# Exercise: comparing band gap, Poisson's ratio and effective electron mass across crystals that contain potassium

Using PBE as implemented in SIESTA, the band gap, Poisson's ratio and effective electron mass were calculated for 11 crystals that contain potassium. The results are shown below.

```
crystal,structure,band gap (eV),Poisson's ratio,electron mass (mₑ)
K4HBr3,Pm-3m,3.33,0.27,0.828
KNaO,half-Heusler,1.71,0.39,0.355
CsK3Cl4,Pm-3m,4.65,0.27,0.454
KTlI2,P-3m1,3.06,0.35,0.359
K2MgO2,Immm,1.13,0.34,0.356
KYF4,R-3m,7.11,0.27,0.552
KNbSO2,P4mm,1.58,0.31,0.487
KTlCl2,P-3m1,3.75,0.33,0.456
K4H3Br,Pm-3m,3.25,0.23,0.504
KNa3I4,Pm-3m,3.63,0.29,0.308
KNbO3,R3m,2.19,0.28,0.756
```

Of the crystals in the table, KNaO has the highest Poisson's ratio, 0.39, and K4H3Br the lowest, 0.23. On the whole, the effective electron mass decreases as the Poisson's ratio increases. Not every pair follows this. Although KTlI2 has a higher Poisson's ratio than KNa3I4 (0.35 against 0.29), its effective electron mass is larger (0.359 mₑ against 0.308 mₑ). Splitting the table helps: the 4 crystals that contain oxygen average 0.33 in Poisson's ratio, while the others average 0.29.